### Crystals of space group P31m, longitudinal speed of sound and lattice parameter c

For 6 crystals of space group P31m I computed the longitudinal speed of sound and lattice parameter c using LDA as implemented in CP2K 2026.2. The values are collected below.

```json
[
  {"crystal": "MgZn2Cd3Te6", "longitudinal speed of sound (km/s)": 3.51, "c (Å)": 7.313},
  {"crystal": "AlGa2In3Sb6", "longitudinal speed of sound (km/s)": 3.89, "c (Å)": 7.307},
  {"crystal": "Al3Ga3Sb2As3P", "longitudinal speed of sound (km/s)": 5.17, "c (Å)": 6.660},
  {"crystal": "Al3Ga2InP6", "longitudinal speed of sound (km/s)": 6.53, "c (Å)": 6.364},
  {"crystal": "GeSn5C6", "longitudinal speed of sound (km/s)": 6.61, "c (Å)": 5.655},
  {"crystal": "Ge5SnC6", "longitudinal speed of sound (km/s)": 7.88, "c (Å)": 5.317}
]
```

Ge5SnC6 has the highest longitudinal speed of sound in the table, 7.88 km/s, and MgZn2Cd3Te6 the lowest, 3.51 km/s. The order by longitudinal speed of sound is the exact reverse of the order by lattice parameter c, without exception.

Whether all of these crystals can be made is not something these calculations show. Some of them have only been proposed on paper.